For 10 crystals of space group R-3m, the mean nearest-neighbour distance and formation energy given below were calculated with WC using SIESTA 5.4.2.

```json
[
  {"crystal": "Na4HgP2", "mean nearest-neighbour distance (Å)": 2.69, "formation energy (eV/atom)": -0.384},
  {"crystal": "NiCu", "mean nearest-neighbour distance (Å)": 2.47, "formation energy (eV/atom)": 0.020},
  {"crystal": "Y3InN4", "mean nearest-neighbour distance (Å)": 2.40, "formation energy (eV/atom)": -1.593},
  {"crystal": "Y3AlN4", "mean nearest-neighbour distance (Å)": 2.33, "formation energy (eV/atom)": -1.828},
  {"crystal": "ZrCdN2", "mean nearest-neighbour distance (Å)": 2.29, "formation energy (eV/atom)": -1.043},
  {"crystal": "Zr2TiNb2N5", "mean nearest-neighbour distance (Å)": 2.20, "formation energy (eV/atom)": -1.872},
  {"crystal": "BaMn4O8", "mean nearest-neighbour distance (Å)": 1.98, "formation energy (eV/atom)": -2.163},
  {"crystal": "SrMn4O8", "mean nearest-neighbour distance (Å)": 1.96, "formation energy (eV/atom)": -2.163},
  {"crystal": "CaMn4O8", "mean nearest-neighbour distance (Å)": 1.95, "formation energy (eV/atom)": -2.152},
  {"crystal": "Mn4ZnO8", "mean nearest-neighbour distance (Å)": 1.93, "formation energy (eV/atom)": -1.792}
]
```

Among these crystals, Mn4ZnO8 has the smallest mean nearest-neighbour distance, 1.93 Å, while that of Na4HgP2 is largest, 2.69 Å. Comparing any two crystals, the one with the higher formation energy usually has the larger mean nearest-neighbour distance too.

Mn4ZnO8 and BaMn4O8 go against this tendency: Mn4ZnO8 has the higher formation energy (-1.792 eV/atom against -2.163 eV/atom), yet its mean nearest-neighbour distance, 1.93 Å, is smaller than that of BaMn4O8, 1.98 Å. Along CaMn4O8 1.95 Å, SrMn4O8 1.96 Å, BaMn4O8 1.98 Å, where one element is replaced by the next in its group, the mean nearest-neighbour distance grows step by step.